## Table of outward shift of the neighbours, maximum shift of a host atom and defect formation energy for point defects in crystals that contain silicon

The following entries cover 15 point defects in crystals that contain silicon. Their outward shift of the neighbours, maximum shift of a host atom and defect formation energy are calculated values, obtained with PBE in Quantum ESPRESSO.

| crystal | crystal structure | defect | mean outward shift of neighbours (Å) | max. shift of a host atom (Å) | defect formation energy (eV) |
|---|---|---|---|---|---|
| NiSi2 | fluorite | Ni-on-Si antisite, cell of 24 atoms | 0.099 | 0.117 | −0.76 |
| Si3Ge3N8 | Pm | Si-on-Ge antisite (site 2 of 3), cell of 28 atoms | −0.084 | 0.093 | −2.50 |
| TiWSi4 | F222 | W vacancy, cell of 35 atoms | −0.047 | 0.201 | 2.51 |
| ZrSiC2 | P3m1 | C vacancy (site 3 of 6), cell of 35 atoms | 0.141 | 0.203 | 1.66 |
| Si | diamond | Si vacancy, cell of 53 atoms | −0.099 | 0.099 | 3.35 |
| Mg4SiGe | P4/mmm | Ge vacancy, cell of 23 atoms | −0.048 | 0.048 | 2.27 |
| TiPtSi | I-4m2 | Si vacancy, −0.8% biaxial strain in the (001) plane, cell of 23 atoms | 0.062 | 0.062 | 3.76 |
| Si4GeC3 | P-43m | Si-on-Ge antisite, cell of 32 atoms | −0.024 | 0.024 | −0.41 |
| SrPtSi | P2_13 | Si vacancy, cell of 23 atoms | 0.007 | 0.191 | 2.95 |
| SiSn7 | P-43m | Sn vacancy (next to 1 Si and 3 Sn), cell of 31 atoms | −0.604 | 0.686 | 1.43 |
| SiGe5N8 | Pm | N vacancy (site 3 of 8), cell of 27 atoms | −0.107 | 0.141 | 2.29 |
| Ti4ZnSiC2 | P-6m2 | Ti vacancy (site 2 of 2), cell of 31 atoms | 0.076 | 0.111 | 4.48 |
| CrSi2 | P6_422 | Si-on-Cr antisite, cell of 27 atoms | 0.027 | 0.213 | 5.24 |
| W2MoSi6 | C222 | Mo vacancy, cell of 35 atoms | −0.076 | 0.120 | 2.57 |
| Si14GeSn | P-42m | Si vacancy (site 4 of 5), cell of 31 atoms | −0.368 | 1.309 | 2.29 |

The values give no sign of a systematic link between the outward shift of the neighbours and the defect formation energy. Crystals that contain germanium, 5 in number, show a mean defect formation energy of 0.79 eV, compared with 2.72 eV for the rest.

Only neutral defects are treated, and the energies refer to atoms exchanged with the pure elements.